Mean nearest-neighbour distance and bulk modulus computed for crystals of space group I4/mmm

This table lists the mean nearest-neighbour distance and bulk modulus of 6 crystals of space group I4/mmm, calculated with rev-vdW-DF2 in VASP. The column of mean atomic mass is computed from composition, not from the calculations.

| crystal | mean nearest-neighbour distance (Å) | mean atomic mass (u) | bulk modulus (GPa) |
|---|---|---|---|
| NiO | 2.0623 | 37 | 189.19 |
| CuO | 2.0881 | 40 | 187.86 |
| HgF | 2.1871 | 110 | 44.88 |
| HgCl | 2.4781 | 118 | 22.86 |
| HgBr | 2.6188 | 140 | 21.78 |
| HgI | 2.7354 | 164 | 20.03 |

The bulk modulus and the mean nearest-neighbour distance place the crystals in strictly opposite orders. Of the crystals listed, NiO has the highest bulk modulus (189.19 GPa) and HgI the lowest (20.03 GPa).